Crystals of space group P4mm: volumes per atom

Calculated values of volumes per atom for 15 crystals of space group P4mm are collected in the table. The calculations used PBE in VASP 6.6.1. Only the formula is needed for the mean atomic mass, so this column is not a calculated result.

```
crystal     volume per atom (Å³)  mean atomic mass (u)
Cd2S                       34.13                  85.6
RbReB2                     25.44                  73.3
Be6N                       11.53                   9.7
OsWP3                      16.65                  93.4
CaTiOs2Br2                 25.16                 104.7
HfCuSi3                    16.60                  65.3
LiGaI2                     42.85                  82.6
ZnBe4Se                    13.17                  30.1
VAl3F                      21.85                  30.2
Cd3O2                      21.71                  73.8
CsTiSi2                    25.79                  59.2
BeSb                       18.80                  65.4
CaNdAu3                    28.70                 155.0
YTl4                       33.08                 181.3
Tl3ICl2                    40.15                 135.2
```

Crystals with a higher mean atomic mass mostly have a larger volume per atom as well, though not without exceptions. Against the trend, the volume per atom of OsWP3 (16.65 Å³) is smaller than that of CsTiSi2 (25.79 Å³), even though the mean atomic mass of OsWP3 is higher, 93.4 u against 59.2 u. The same kind of exception occurs for CaNdAu3 against LiGaI2. With 155.0 u, CaNdAu3 has the higher mean atomic mass of the two (82.6 u for LiGaI2), while its volume per atom of 28.70 Å³ is smaller than the 42.85 Å³ of LiGaI2.

PBE usually gives volumes slightly larger than measured, and so densities slightly too low.